## Calculated minimum direct gap and mean nearest-neighbour distance for crystals of four elements

This table contains calculated values of the minimum direct gap and mean nearest-neighbour distance for 7 crystals of four elements. The calculations were made with PBEsol in the unnamed code.

| crystal | structure | minimum direct gap (eV) | mean nearest-neighbour distance (Å) |
|---|---|---|---|
| Y3Si5N9O | Pbcm | 3.02 | 1.8140 |
| NaLaZr2O6 | Fm-3m | 2.61 | 2.2211 |
| BaCaTi2O6 | P4mm | 2.30 | 2.0511 |
| ZnCdSn2O4 | Pmm2 | 1.24 | 2.1413 |
| AgAuRe2O8 | I-4 | 1.16 | 1.8583 |
| Ga2In2AsP3 | Pmm2 | 0.55 | 2.4328 |
| Ba3In2Se3O3 | Imm2 | 0.48 | 2.4404 |

A tendency is seen for the mean nearest-neighbour distance to be smaller in crystals whose minimum direct gap is larger. This does not hold for NaLaZr2O6 and AgAuRe2O8. The minimum direct gap of NaLaZr2O6 is larger, 2.61 eV against 1.16 eV, while its mean nearest-neighbour distance is larger, 2.2211 Å against 1.8583 Å. The mean nearest-neighbour distance ranges from 1.8140 Å for Y3Si5N9O to 2.4404 Å for Ba3In2Se3O3.